Calculated maximum shift of a host atom, defect formation energy and gap between filled and empty levels of bromine interstitials in crystals that contain bromine

In what follows, 6 bromine interstitials in crystals that contain bromine are compared by their maximum shift of a host atom, defect formation energy and gap between filled and empty levels, all calculated with PBEsol in GPAW.

| crystal | crystal structure | defect | max. shift of a host atom (Å) | defect formation energy (eV) | gap between filled and empty levels (eV) |
|---|---|---|---|---|---|
| Cs2Ge2I3Br3 | Cm | Br interstitial, cell of 31 atoms | 1.09 | 0.29 | 0.00 |
| RbBr | rock salt | Br interstitial, cell of 33 atoms | 0.34 | 1.37 | 0.00 |
| Sr3AsBr3 | Pm-3m | Br interstitial, cell of 29 atoms | 1.59 | −0.89 | 0.00 |
| CsBr | CsCl type | Br interstitial, cell of 33 atoms | 0.77 | 1.04 | 0.40 |
| LiBr | wurtzite | Br interstitial, cell of 37 atoms | 1.37 | 4.45 | 0.52 |
| Li4BrCl3 | C2/m | Br interstitial, +3% biaxial strain in the (001) plane, cell of 33 atoms | 1.38 | 2.30 | 0.55 |

A higher defect formation energy is, for the most part, accompanied by a larger gap between filled and empty levels. One exception is the Br interstitial in RbBr: its defect formation energy is higher than that of the Br interstitial in CsBr (1.37 eV against 1.04 eV), yet its gap between filled and empty levels, 0.00 eV, is smaller than that of the Br interstitial in CsBr, 0.40 eV. Defect energies refer to neutral defects, with atoms exchanged with the pure elements.